The effective electron mass, lattice parameter a and lattice parameter b given here for 7 crystals of space group P1 that contain nitrogen are results of PBE calculations run in the unnamed code.

```
crystal        electron mass (mₑ)  a (Å)  b (Å)
YGa9In2N12                   0.13  6.323   6.68
MgZnSi2P3N                   0.29  5.909   6.34
Mg2Zn2Si4P5N3                0.28  5.643   6.25
Mg2Zn2Si4P3N5                0.61  5.359   6.00
HfSi4PbN8                    0.42  5.825   5.86
TaNbAl2N4O2                  3.01  5.452   5.83
Mg4SiGe3N8                   0.28  5.511   5.54
```

Crystals with a larger lattice parameter a tend to have a smaller effective electron mass. Compared with Mg4SiGe3N8, HfSi4PbN8 goes against the tendency. Its lattice parameter a is larger (5.825 Å against 5.511 Å), but its effective electron mass is larger (0.42 mₑ against 0.28 mₑ).